The net spin moments per atom of crystals that contain oxygen

With r2SCAN in GPAW, the net spin moments per atom were calculated for 18 crystals that contain oxygen. The results are listed in the table. Relaxation of the structures was done beforehand, with PBE. The column of mean atomic mass comes from the formula, not from the calculations.

\begin{tabular}{lrrr}
\hline
crystal & structure & net moment per atom (μB) & mean atomic mass (u) \\
\hline
TiAl2PbO6 & P-3m1 & 0.000 & 40.50 \\
Cs6CdNiO2 & P-6m2 & 0.000 & 100.06 \\
Sr2ZnReO6 & Fm-3m & 0.100 & 52.28 \\
Sr2CdReO6 & Fm-3m & 0.100 & 56.99 \\
TiNbO4 & I-4m2 & 0.126 & 34.13 \\
HfVO4 & P-4m2 & 0.167 & 48.90 \\
Sr2TiRuO6 & I4/m & 0.200 & 42.02 \\
BaSrMnSnO6 & P3m1 & 0.300 & 49.46 \\
TaVO4 & Cmmm & 0.333 & 49.31 \\
NaLiNi4O6 & P-3m1 & 0.500 & 30.06 \\
MnAs2O6 & P-31m & 0.556 & 33.42 \\
SrCaCo2O4 & I4/mmm & 0.568 & 38.70 \\
MoSO & half-Heusler & 0.667 & 48.00 \\
ScMn2BiO6 & R3 & 0.800 & 45.98 \\
LiScFe2O4 & P4/mmm & 0.829 & 28.45 \\
ScTiFe2O6 & R3 & 0.900 & 30.05 \\
MnO2 & Fd-3m & 1.000 & 28.98 \\
NaLiFe4O6 & P-3m1 & 1.500 & 29.11 \\
\hline
\end{tabular}

- In most cases, a larger net spin moment per atom goes with a lower mean atomic mass. Exceptions may occur.
- One exception is BaSrMnSnO6 compared with TiAl2PbO6: BaSrMnSnO6 has the larger net spin moment per atom of the two (0.300 μB against 0.000 μB), yet its mean atomic mass is higher (49.46 u against 40.50 u).
- A mean net spin moment per atom of 1.076 μB is obtained for the 3 crystals that contain iron. The remaining crystals give 0.361 μB.